### Calculated values: work function and density of states near the Fermi level of films that contain lithium

This table covers 12 films that contain lithium. Their work function and density of states near the Fermi level were obtained from calculations with PBEsol in GPAW 26.7.0.

```
crystal,crystal structure,film,work function (eV),DOS within 0.2 eV of the Fermi level (states/eV per atom)
Li3Ga2(11-20),R-3m,8.7 Å,3.805,0.33
LiCdAg2(110),–,"9 Å, Cd at the surface",3.825,0.39
Li3GaIn(11-20),R3m,6.8 Å,3.913,0.44
LiMgPb2(100),–,"11 Å, Li at the surface",3.669,0.52
Li4RhH4(001),I4/m,6.1 Å,3.199,0.18
Li2Pt3B(001),P4_332,10.1 Å,4.363,0.27
LiTa6Ga2C3(10-10),–,"8 Å, Li at the surface",3.485,0.54
Li3Al2(10-11),–,"11 Å, Li at the surface",3.274,0.30
LiNi2H3(001),–,"11 Å, Li at the surface",3.087,0.37
Li4Cd2CuAg(110),–,"9 Å, Cu at the surface",3.710,0.53
Li9Al4(001),P-1,10.3 Å,2.897,0.31
LiPd2Bi(110),P4/mmm,4.8 Å,3.933,0.36
```

The table shows no clear relation between the work function and the density of states near the Fermi level. Li2Pt3B(001) shows the largest work function in the table (4.363 eV), while Li9Al4(001) shows the smallest work function (2.897 eV).